## Overview of ionisation energy, band gap and electron affinity in films with (11-20) faces

VASP calculations at the BLYP level provide the ionisation energy, band gap and electron affinity listed here for 10 films with (11-20) faces. Structures used here come from an earlier relaxation with PBE.

| crystal | crystal structure | film | ionisation energy (eV) | band gap (eV) | electron affinity (eV) |
|---|---|---|---|---|---|
| Pb5SeS4(11-20) | R-3m | 4.3 Å | 4.59 | 1.68 | 2.91 |
| SiGe5(11-20) | P3m1 | 8.1 Å, H-capped | 4.36 | 1.02 | 3.34 |
| MgZnO2(11-20) | P3m1 | 6.6 Å | 5.70 | 2.27 | 3.43 |
| CaCd2As2(11-20) | P-3m1 | 4.5 Å | 4.47 | 0.98 | 3.49 |
| SnPbTe2(11-20) | R-3m | 9.2 Å | 4.39 | 0.76 | 3.63 |
| GaCuAsBr(11-20) | R3m | 8.1 Å | 4.99 | 1.30 | 3.69 |
| CdTe(11-20) | wurtzite | 11.7 Å | 5.13 | 1.36 | 3.78 |
| CdPbTe2(11-20) | R-3m | 9.0 Å | 4.58 | 0.73 | 3.85 |
| InAuTe2(11-20) | R3m | 9.3 Å | 4.81 | 0.73 | 4.08 |
| MgSnAs2(11-20) | R3m | 8.6 Å | 4.87 | 0.56 | 4.31 |

The largest band gap in the table belongs to MgZnO2(11-20) (2.27 eV), the smallest to MgSnAs2(11-20) (0.56 eV). In most cases, the crystals whose electron affinity is larger have a smaller band gap. Not every pair follows this. For CdTe(11-20), the electron affinity is larger than for CaCd2As2(11-20) (3.78 eV against 3.49 eV), but the band gap is larger (1.36 eV against 0.98 eV).